For each of 11 films that contain zinc, the file records the minimum direct gap, electron affinity and ionisation energy as calculated with LDA using GPAW. Geometry relaxation was done separately with r2SCAN, and the resulting structures were used as they stood.

| crystal | crystal structure | film | minimum direct gap (eV) | electron affinity (eV) | ionisation energy (eV) |
|---|---|---|---|---|---|
| Zn2AgBO4(100) | I-42m | 11.8 Å | 0.638 | 6.109 | 6.737 |
| ZnHgSeS(11-20) | R3m | 8.1 Å | 1.139 | 4.762 | 5.901 |
| ZnSe(110) | zinc blende | 10.0 Å | 1.633 | 4.239 | 5.872 |
| CaZn2P2(10-11) | P-3m1 | 12.3 Å | 0.925 | 4.095 | 4.989 |
| Zn3TeSeS(100) | Imm2 | 6.1 Å | 1.469 | 4.058 | 5.526 |
| ZnSn2O3(100) | C2/m | 4.4 Å | 0.892 | 4.048 | 4.871 |
| ZnCdTe2(11-20) | P3m1 | 8.8 Å | 1.631 | 3.971 | 5.601 |
| Zn2TeSe(11-20) | P3m1 | 6.3 Å | 2.050 | 3.827 | 5.874 |
| MgZn2Te3(11-20) | P3m1 | 6.5 Å | 1.885 | 3.794 | 5.587 |
| MgZn2CdS4(010) | Cm | 3.9 Å | 2.987 | 3.598 | 6.580 |
| ZnS(110) | zinc blende | 3.9 Å | 2.973 | 3.379 | 6.352 |

As a rule, though not without exception, a larger electron affinity is accompanied by a smaller minimum direct gap in this set. ZnSe(110) and ZnSn2O3(100) go against this tendency. The electron affinity of ZnSe(110) is larger (4.239 eV compared with 4.048 eV), but its minimum direct gap, at 1.633 eV, is larger than the 0.892 eV of ZnSn2O3(100). The values of minimum direct gap span from 0.638 eV (Zn2AgBO4(100)) up to 2.987 eV (MgZn2CdS4(010)).